For 9 crystals of three elements, the maximum zone-centre phonon frequency without LO shift, minimum optical phonon frequency and volume per atom were calculated with PET-OMat-S in UPET 0.3.1, and the results are collected in the table.

```
crystal  structure  max. phonon at Γ, no LO shift (cm⁻¹)  min. optical phonon at Γ (cm⁻¹)  volume per atom (Å³)
Ni2CuSn       Amm2                                   243                               80                  13.3
ZrFePd        Imma                                   304                               43                  16.3
NiAuSi4     P4/mmm                                   326                               57                  16.0
MnCrSi2     Pmn2_1                                   457                              127                  11.9
Nb3CrN4       Imm2                                   673                              174                  10.4
Ti4VC5        R-3m                                   693                              136                   9.9
TaV3O8        Cmmm                                   814                               67                  10.9
Te2SeO9      P-3m1                                   865                             -205                  13.5
K2WO4       spinel                                   869                               67                  18.7
```

As a rule, a larger volume per atom goes with a lower minimum optical phonon frequency, though the pattern is not strict. One counterexample is K2WO4, whose volume per atom of 18.7 Å³ is larger than that of Te2SeO9 (13.5 Å³), although its minimum optical phonon frequency, 67 cm⁻¹, is higher than the -205 cm⁻¹ of Te2SeO9.

The volume per atom ranges from 9.9 Å³ for Ti4VC5 to 18.7 Å³ for K2WO4. Although their volume per atom is almost identical, at 13.3 Å³ for Ni2CuSn and 13.5 Å³ for Te2SeO9, the two differ clearly in minimum optical phonon frequency, with 80 cm⁻¹ and -205 cm⁻¹.

A negative entry in the phonon table should be read as an imaginary frequency. Such a frequency means that this form of the structure is not stable.